## Calculated minimum direct gaps of crystals that contain nitrogen

Using HSE06 as implemented in VASP 6.6.1, the minimum direct gaps were computed for 9 crystals that contain nitrogen. The table summarizes these values. The atomic positions and cell shapes were optimized in advance with another method, PBE. The column for mean atomic mass comes from the chemical formula alone and not from the calculations.

```
crystal	structure	mean atomic mass (u)	minimum direct gap (eV)
Al2B3N5	Cm	16	4.3
ScAl3B2N6	P3m1	19	4.4
AlN	wurtzite	20	5.4
Sc8AlInN10	R-3m	32	2.4
YGaBN3	P3m1	35	2.3
Sc3InN4	Cmmm	38	1.9
Y3Sc2GaN6	P3m1	43	2.1
Ge3Sn3N8	R3	49	1.7
GaIn5N6	Cm	61	0.6
```

The largest minimum direct gap in the table belongs to AlN (5.4 eV), while GaIn5N6 has the smallest (0.6 eV). A higher mean atomic mass usually goes together with a smaller minimum direct gap in this table. The comparison of AlN with Al2B3N5 runs against this pattern. Although AlN has a higher mean atomic mass (20 u versus 16 u), its minimum direct gap of 5.4 eV is larger than that of Al2B3N5 (4.3 eV). Of the crystals listed, 4 contain aluminium. Their mean minimum direct gap is 4.1 eV, while the mean for all others is 1.7 eV.